### Ionisation energy, mean nearest-neighbour distance and electron affinity of sheets that contain zirconium

The table below lists the ionisation energy, mean nearest-neighbour distance and electron affinity of 16 sheets that contain zirconium, as calculated with LDA in CP2K.

```
crystal                    form  ionisation energy (eV)  mean nearest-neighbour distance (Å)  electron affinity (eV)
ZrNCl                  3 layers                    6.80                               2.3061                   5.053
ZrSnSe3S           single layer                    6.14                               2.5954                   5.381
ZrTiSn2S8              2 layers                    6.67                               2.4388                   6.023
ZrCl2              single layer                    4.64                               2.5724                   4.098
ZrSeS                  2 layers                    5.92                               2.5694                   5.506
ZrBrN                  3 layers                    6.71                               2.3183                   4.987
ZrTiSn2Se8         single layer                    5.93                               2.5788                   5.573
Zr2Se3S                2 layers                    5.74                               2.5885                   5.497
ZrSe2              single layer                    5.66                               2.6564                   5.364
Zr3Se4S2           single layer                    5.83                               2.5798                   5.410
ZrS2        parallel, S over Zr                    6.51                               2.5280                   5.762
ZrBr2              single layer                    4.50                               2.7123                   3.930
ZrS3               single layer                    5.98                               2.3226                   4.988
ZrI2               single layer                    4.24                               2.8954                   3.822
Zr3Se2S4           single layer                    6.08                               2.5464                   5.494
ZrSnS4             single layer                    6.64                               2.5268                   6.582
```

The two properties tend to move in opposite directions: where the mean nearest-neighbour distance is larger, the ionisation energy is usually lower. One exception is ZrSnSe3S compared with ZrCl2. Although the mean nearest-neighbour distance of ZrSnSe3S is larger, at 2.5954 Å against 2.5724 Å, its ionisation energy of 6.14 eV is higher than the 4.64 eV of ZrCl2. Another case that does not follow the tendency involves ZrS2 and ZrS3. The mean nearest-neighbour distance of ZrS2 is larger (2.5280 Å against 2.3226 Å), but its ionisation energy of 6.51 eV is higher than that of ZrS3, which is 5.98 eV.